The table below lists the work function and mean nearest-neighbour distance I have calculated so far for 14 films that contain aluminium, using PBE in VASP.

| crystal | crystal structure | film | work function (eV) | mean nearest-neighbour distance (Å) |
|---|---|---|---|---|
| BeAlGaNi3(010) | – | 12 Å, Ga at the surface | 4.63 | 2.36 |
| Al3Ni5W2(110) | – | 10 Å, W at the surface | 4.70 | 2.48 |
| Al3Cu2(0001) | P-3m1 | 10.1 Å | 4.25 | 2.51 |
| Al2PtRh(110) | P4/mmm | 4.4 Å | 4.87 | 2.56 |
| Al2Au(110) | antifluorite | 6.4 Å | 4.51 | 2.62 |
| Al6Co(001) | Immm | 9.8 Å | 4.13 | 2.63 |
| Al2CuAg2(001) | Immm | 20.4 Å | 4.17 | 2.67 |
| Al2Si(10-10) | CdI2 type | 12.3 Å | 4.22 | 2.69 |
| Ti2Al(11-20) | – | 9 Å, Al at the surface | 4.27 | 2.79 |
| TaAl(010) | Cmmm | 14.8 Å | 4.08 | 2.80 |
| KLaAl8(010) | C2/m | 4.4 Å | 3.64 | 2.80 |
| Al2Cd(100) | I4/mmm | 7.6 Å | 4.02 | 2.84 |
| MgAl(10-10) | R-3m | 6.2 Å | 3.94 | 2.86 |
| La3Al2Ga3In(100) | – | 13 Å, In at the surface | 3.29 | 2.88 |

I see a general tendency for a larger mean nearest-neighbour distance to go with a smaller work function. The trend fails for Ti2Al(11-20) and Al6Co(001). Ti2Al(11-20) leads in mean nearest-neighbour distance, 2.79 Å to 2.63 Å, and yet its work function of 4.27 eV is larger than the 4.13 eV of Al6Co(001). Of the crystals in the table, La3Al2Ga3In(100) has the largest mean nearest-neighbour distance (2.88 Å) and BeAlGaNi3(010) the smallest mean nearest-neighbour distance (2.36 Å).